**Crystals of space group P3m1 that contain phosphorus: calculated density, c-axis phonon-limited electron mobility at 300 K and lattice parameter a**

We compute the density, c-axis phonon-limited electron mobility at 300 K and lattice parameter a of 8 crystals of space group P3m1 that contain phosphorus with r2SCAN, using VASP, and collect the results in the table below. For the mobility, the bands were fitted to HSE06 in VASP, and the electron–phonon couplings come from a GGA in Quantum ESPRESSO.

| crystal | density (g/cm³) | c-axis phonon-limited electron mobility at 300 K (cm²/(V s)) | a (Å) |
|---|---|---|---|
| Al2InAsP2 | 3.69 | 287 | 4.0162 |
| Al2InP3 | 3.27 | 307 | 3.9670 |
| Al2GaAsP2 | 3.41 | 407 | 3.9119 |
| Al2GaP3 | 2.94 | 442 | 3.8653 |
| AlSiP | 2.33 | 570 | 3.8594 |
| AlGaBP3 | 3.18 | 125 | 3.6546 |
| Al2BP3 | 2.49 | 512 | 3.6368 |
| GaB2SbP2 | 4.57 | 276 | 3.5997 |

A higher c-axis phonon-limited electron mobility at 300 K mostly goes with a lower density in this set. Compared with AlGaBP3, Al2InAsP2 has a higher c-axis phonon-limited electron mobility at 300 K (287 cm²/(V s) against 125 cm²/(V s)), yet a higher density (3.69 g/cm³ against 3.18 g/cm³), contrary to the trend. The c-axis phonon-limited electron mobility at 300 K ranges from 125 cm²/(V s) for AlGaBP3 to 570 cm²/(V s) for AlSiP.